This entry lists 9 crystals that contain lutetium together with their band gap, density, Fermi velocity and density of states near the Fermi level, which I obtained from PBE calculations in VASP.

```
crystal             band gap (eV)  density (g/cm³)  mean Fermi velocity (×10⁵ m/s)  DOS within 0.2 eV of the Fermi level (states/eV per atom)
SmLuIn2 (Heusler)           0.000             8.39                             1.3                                                        2.4
LuTiNbAl (Pmm2)             0.000             7.21                             2.4                                                        1.2
LuMnRh2 (Heusler)           0.000            11.05                             3.3                                                        0.5
LuPt3 (Cu3Au type)          0.000            18.50                             3.8                                                        0.7
LuRuS2 (R-3m)               0.000             8.43                             3.9                                                        0.7
LuTaS2 (R-3m)               0.000             9.94                             4.8                                                        0.7
LuMg3 (Cu3Au type)          0.000             4.19                             5.3                                                        0.8
LuAu (CsCl type)            0.000            13.97                             7.2                                                        0.5
LuMgHg2 (Heusler)           0.000            11.16                             9.6                                                        0.4
```

- The density ranges from 4.19 g/cm³ for LuMg3 to 18.50 g/cm³ for LuPt3.
- Crystals with a higher density of states near the Fermi level mostly have a lower density, though not without exceptions.
- An exception I find is LuPt3, whose density of states near the Fermi level (0.7 states/eV per atom) is higher than that of LuMnRh2 (0.5 states/eV per atom) while its density (18.50 g/cm³) is higher than that of LuMnRh2 (11.05 g/cm³).

Measured volumes are usually slightly smaller than those from PBE, so the densities given here are likely slightly too low.